For 13 crystals that contain gold, heat capacity at 300 K, transverse speed of sound and Young's modulus were calculated with PET-OMAD-S in UPET 0.3.1 and are tabulated below.

```
crystal,structure,isobaric heat capacity at 300 K (J/(K·mol of atoms)),transverse speed of sound (km/s),Young's modulus (GPa)
KAuF4,I4/mcm,22,1.4,25.5
In2Au,antifluorite,26,1.2,42.5
Na2AuSn,F-43m,26,1.5,43.5
AuSb2,Pa-3,25,1.6,66.0
Au2Bi,cubic Laves,26,1.3,70.7
YAuPb,half-Heusler,25,1.8,87.4
LuAuSn,half-Heusler,25,1.8,100.5
AuPd,P4/mmm,25,1.5,102.5
CuAu,P4/mmm,25,1.6,112.2
ScAuSi,half-Heusler,23,2.4,118.7
BeAu,CsCl type,24,1.9,129.7
Al2CuAu,P2/m,25,2.4,131.0
HfAu,P4/nmm,25,2.0,169.5
```

BeAu and Al2CuAu have nearly the same Young's modulus (129.7 GPa, 131.0 GPa) but clearly different transverse speeds of sound (1.9 km/s, 2.4 km/s). Broadly, a crystal with a higher Young's modulus also has a higher transverse speed of sound. One case against the tendency is Au2Bi versus Na2AuSn: Young's modulus 70.7 GPa against 43.5 GPa, but transverse speed of sound 1.3 km/s against 1.5 km/s, so the transverse speed of sound of Au2Bi is lower.